Table of surface energy and mean nearest-neighbour distance for films that contain ruthenium

The table lists the surface energy and mean nearest-neighbour distance of 16 films that contain ruthenium, calculated with MACE-MPA-0 in MACE 0.3.16.

| crystal | crystal structure | film | surface energy (J/m²) | mean nearest-neighbour distance (Å) |
|---|---|---|---|---|
| RuGe2(111) | fluorite | 10.2 Å | 0.58 | 2.52 |
| YRuBi(110) | half-Heusler | 11.8 Å | 0.75 | 2.78 |
| RuBiO3(11-20) | R3c | 5.8 Å | 0.81 | 2.02 |
| Sr2RuMoO6(100) | I4/m | 8.4 Å | 1.07 | 2.07 |
| RhRuO4(001) | P2_1/c | 7.7 Å | 1.26 | 1.93 |
| FeRu2Sn(110) | Heusler | 4.3 Å | 1.52 | 2.58 |
| MnRuP2(100) | Pmn2_1 | 4.4 Å | 1.55 | 2.28 |
| ThRu2Ge2(100) | I4/mmm | 8.5 Å | 1.58 | 2.57 |
| LiCrRu2(110) | Heusler | 10.3 Å | 1.81 | 2.44 |
| CoRuSi2(001) | P2_1 | 9.1 Å | 1.96 | 2.35 |
| TiTaRu2(100) | Pmma | 4.4 Å | 2.00 | 2.63 |
| NiCuRu(110) | I4mm | 5.5 Å | 2.05 | 2.49 |
| Al6Co2RhRu3(100) | P2/m | 6.2 Å | 2.34 | 2.52 |
| Ru2Si(001) | Pnma | 14.8 Å | 2.36 | 2.44 |
| Co2RhRu(110) | P4/mmm | 5.6 Å | 2.45 | 2.52 |
| IrRu2(100) | Immm | 8.1 Å | 2.94 | 2.60 |

Sorting by the surface energy does not give any clear pattern in the mean nearest-neighbour distance.